Here we compare 6 films that contain indium. We calculate their mean nearest-neighbour distance and work function with vdW-DF-cx, using SIESTA 5.4.2.

| crystal | crystal structure | film | mean nearest-neighbour distance (Å) | work function (eV) |
|---|---|---|---|---|
| InCuO2(11-20) | R3m | 5.2 Å | 1.97 | 4.6 |
| GaInTe2(11-20) | R-3m | 8.5 Å | 2.84 | 4.6 |
| In10Au2Hg3(100) | – | 9 Å, Au at the surface | 2.99 | 4.0 |
| In10Ag2Hg3(100) | – | 9 Å, Ag at the surface | 3.03 | 3.8 |
| Zn2In10Hg3(100) | – | 9 Å, Zn at the surface | 3.04 | 3.7 |
| In2Hg(100) | – | 9 Å, Hg at the surface | 3.11 | 3.6 |

Crystals with a larger mean nearest-neighbour distance mostly have a smaller work function.